Crystals that contain silver: density and volume per atom

Calculated density and volume per atom for 8 crystals that contain silver are given in the table. The calculations used PET-OMat-S as implemented in UPET 0.3.1. Note that the mean atomic mass column comes from the chemical formula, not from the calculations. Calculations of this kind do not establish whether all of these crystals can actually be made, and some of them exist only on paper.

| crystal | structure | density (g/cm³) | volume per atom (Å³) | mean atomic mass (u) |
|---|---|---|---|---|
| NiCuAg2Au4Sn4 | C2/m | 11.19 | 19.79 | 133.39 |
| Ag3Pd | Pnnm | 10.45 | 17.08 | 107.51 |
| Co3NiCu8Ag4 | P3m1 | 9.23 | 13.21 | 73.46 |
| InAg | P-3m1 | 8.47 | 21.83 | 111.34 |
| GaAgHg2Te4 | I-42m | 6.60 | 34.27 | 136.15 |
| LaAgO2 | P-6m2 | 6.29 | 18.40 | 69.69 |
| Mg2CoAg | P4/mmm | 5.56 | 16.09 | 53.85 |
| Cs3KAg2Bi2 | Pm | 5.02 | 44.32 | 133.94 |

On the whole, the mean atomic mass follows the volume per atom: where the volume per atom is larger, the mean atomic mass is usually higher too. Compare InAg with NiCuAg2Au4Sn4. The volume per atom is 21.83 Å³ for InAg and 19.79 Å³ for NiCuAg2Au4Sn4, so it is larger for InAg, yet the mean atomic mass of InAg, 111.34 u, is lower than the 133.39 u of NiCuAg2Au4Sn4. The volume per atom ranges from 13.21 Å³ for Co3NiCu8Ag4 to 44.32 Å³ for Cs3KAg2Bi2.